Table of mean nearest-neighbour distance, Drude plasma energy and formation energy for crystals that contain sulfur

For 11 crystals that contain sulfur, the table gives the mean nearest-neighbour distance, Drude plasma energy and formation energy as calculated in the unnamed plane-wave code at the r2SCAN level.

```
crystal,structure,mean nearest-neighbour distance (Å),Drude plasma energy (eV),formation energy (eV/atom)
LaS,rock salt,2.944,5.8,-2.46
ScS,rock salt,2.604,6.7,-2.15
LuS,rock salt,2.680,7.4,-2.10
ZrS,NiAs type,2.643,3.7,-1.78
ZrS,P4/nmm,2.620,5.8,-1.69
LiTiS2,P-3m1,2.493,3.7,-1.65
Sc2GeS,R-3m,2.690,2.9,-1.55
NbS,NiAs type,2.524,6.3,-1.09
TiCuS2,P-3m1,2.477,3.9,-1.07
TiAgS2,P-3m1,2.545,3.5,-1.04
CsS2,I4/mmm,2.461,2.3,-0.70
```

Crystals with a higher formation energy mostly have a lower Drude plasma energy. NbS and ZrS (NiAs type) go against this tendency. NbS has the higher formation energy (-1.09 eV/atom against -1.78 eV/atom), yet its Drude plasma energy is higher: 6.3 eV against 3.7 eV.